**Calculated maximum atomic spin moment and density of states near the Fermi level for iron-doped crystals**

The table below holds calculated values of maximum atomic spin moment and density of states near the Fermi level for 9 iron-doped crystals. All of them come from PBE runs in SIESTA. All structures were relaxed with PBEsol before these calculations.

| crystal | crystal structure | defect | max. spin moment of an atom (μB) | DOS within 0.4 eV of the Fermi level (states/eV per atom) |
|---|---|---|---|---|
| ZnNiSb | half-Heusler | Fe-doped, cell of 24 atoms | 1.837 | 0.4 |
| AlGa5Sb3As3 | R3 | Fe-doped, cell of 24 atoms | 3.054 | 0.2 |
| Cu3AuSn4 | P-3m1 | Fe-doped, cell of 32 atoms | 1.747 | 0.4 |
| Mg3AlPt2 | Fd-3m | Fe-doped, cell of 24 atoms | 2.071 | 0.4 |
| TaCo2 | cubic Laves | Fe-doped, cell of 24 atoms | 1.663 | 1.4 |
| Nb2Cr2CN | P4mm | Fe-doped, cell of 24 atoms | 1.353 | 0.5 |
| TaNbAl6 | C2/m | Fe-doped, cell of 24 atoms | 2.854 | 0.3 |
| NiPd2RuGe2 | P-4m2 | Fe-doped, cell of 24 atoms | 2.877 | 0.7 |
| Sr2TiMoO6 | I4/m | Fe-doped, cell of 40 atoms | 3.589 | 0.3 |

The density of states near the Fermi level peaks at 1.4 states/eV per atom for Fe-doped TaCo2 and bottoms out at 0.2 states/eV per atom for Fe-doped AlGa5Sb3As3. In most pairs of crystals, the one with the higher density of states near the Fermi level has the smaller maximum atomic spin moment. Compare Fe-doped NiPd2RuGe2 with Fe-doped ZnNiSb: Fe-doped NiPd2RuGe2 has the higher density of states near the Fermi level (0.7 states/eV per atom versus 0.4 states/eV per atom) but the larger maximum atomic spin moment (2.877 μB versus 1.837 μB).